Distance to the site's neighbours and substitution energy for molybdenum-doped crystals that contain vanadium

The table lists distance to the site's neighbours and substitution energy for 8 molybdenum-doped crystals that contain vanadium, calculated with PBEsol in Quantum ESPRESSO.

```
crystal   crystal structure                      defect  mean distance to neighbours (Å)  substitution energy (eV)
TaVC2                  R-3m  Mo-doped, cell of 28 atoms                            2.191                      1.31
TaV2            cubic Laves  Mo-doped, cell of 24 atoms                            2.940                      0.08
VB2                  P6/mmm  Mo-doped, cell of 24 atoms                            2.320                      1.39
V2AlAuO7                 C2  Mo-doped, cell of 33 atoms                            1.805                      2.16
V                       bcc  Mo-doped, cell of 32 atoms                            2.576                     -0.34
TaVC                  P-3m1  Mo-doped, cell of 24 atoms                            2.095                      0.18
VBS4                    I-4  Mo-doped, cell of 30 atoms                            2.212                      0.89
Zr3VC4                Pm-3m  Mo-doped, cell of 32 atoms                            2.290                      0.15
```

By and large, the crystals with the higher substitution energy are those with the smaller distance to the site's neighbours. Against this tendency, the substitution energy of Mo-doped VB2 exceeds that of Mo-doped TaVC (1.39 eV against 0.18 eV), while its distance to the site's neighbours is larger: 2.320 Å against 2.095 Å.

Neutral defects only. The energies assume atoms are exchanged with the pure elements.